Listed below are the band gap and volume per atom of 8 crystals of space group I-4m2. The values were calculated with CP2K at the LDA level. Calculations of this kind do not indicate whether all of the listed crystals can be prepared, and some have been proposed only in theory.

| crystal | band gap (eV) | volume per atom (Å³) |
|---|---|---|
| AlB2N3 | 3.148 | 7.09 |
| Si4GeC5 | 1.407 | 10.34 |
| Ga3AsN2 | 0.000 | 14.31 |
| Si2Ge | 0.470 | 20.24 |
| Si4Ge5Sn | 0.210 | 21.78 |
| SnBiSbS4 | 0.000 | 24.46 |
| SnBiSbSe4 | 0.000 | 27.43 |
| SnBiSbTe4 | 0.000 | 33.20 |

The mean band gap is 0.052 eV for the 4 members that contain tin and 1.256 eV for the remainder of the set. As a general tendency, crystals whose volume per atom is larger have a smaller band gap. An exception is provided by Si4Ge5Sn and Ga3AsN2: Si4Ge5Sn has the larger volume per atom (21.78 Å³ against 14.31 Å³), yet its band gap is larger (0.210 eV against 0.000 eV).